For 15 crystals of three elements, we calculated the formation energy, volume per atom and band gap with PBE+D4, using CP2K 2026.2. The results are collected in the following table.

| crystal | structure | formation energy (eV/atom) | volume per atom (Å³) | band gap (eV) |
|---|---|---|---|---|
| GaIn2Sb3 | P3m1 | -0.043 | 33.17 | 0.00 |
| AlGa2Sb3 | P6_3mc | -0.091 | 29.06 | 0.23 |
| CdHgS2 | P-4m2 | -0.484 | 25.73 | 0.27 |
| AuBiCl4 | C2/m | -0.661 | 28.84 | 1.09 |
| Al2SeS | P-6m2 | -0.815 | 22.78 | 1.19 |
| Na3SbS4 | I-43m | -0.819 | 22.95 | 1.69 |
| Na5In3O4 | I4/mmm | -0.908 | 17.47 | 0.00 |
| K3SbS4 | I-43m | -0.934 | 28.51 | 2.02 |
| Li3PS4 | I-42m | -1.026 | 18.98 | 2.77 |
| LiAgCl3 | R3c | -1.043 | 20.87 | 0.00 |
| LiBiCl4 | C2/m | -1.367 | 25.72 | 2.84 |
| MgZnO2 | R3m | -2.029 | 12.26 | 1.51 |
| Ga2SiO5 | Pnma | -2.189 | 11.49 | 3.22 |
| Mg3ZnO4 | P-6m2 | -2.410 | 11.31 | 2.38 |
| BaSr2Cl6 | P-6 | -2.724 | 26.91 | 4.72 |

In most cases, the crystal with the higher formation energy also has the larger volume per atom. Na5In3O4 and BaSr2Cl6 go against this tendency. With a formation energy of -0.908 eV/atom, Na5In3O4 is above BaSr2Cl6 (-2.724 eV/atom), while the volume per atom of Na5In3O4, 17.47 Å³, is smaller than that of BaSr2Cl6, 26.91 Å³. The 4 crystals that contain oxygen have a mean volume per atom of 13.13 Å³, while the others average 25.77 Å³. The volume per atom is largest for GaIn2Sb3 (33.17 Å³) and smallest for Mg3ZnO4 (11.31 Å³). Measured band gaps are usually larger than those calculated with PBE+D4.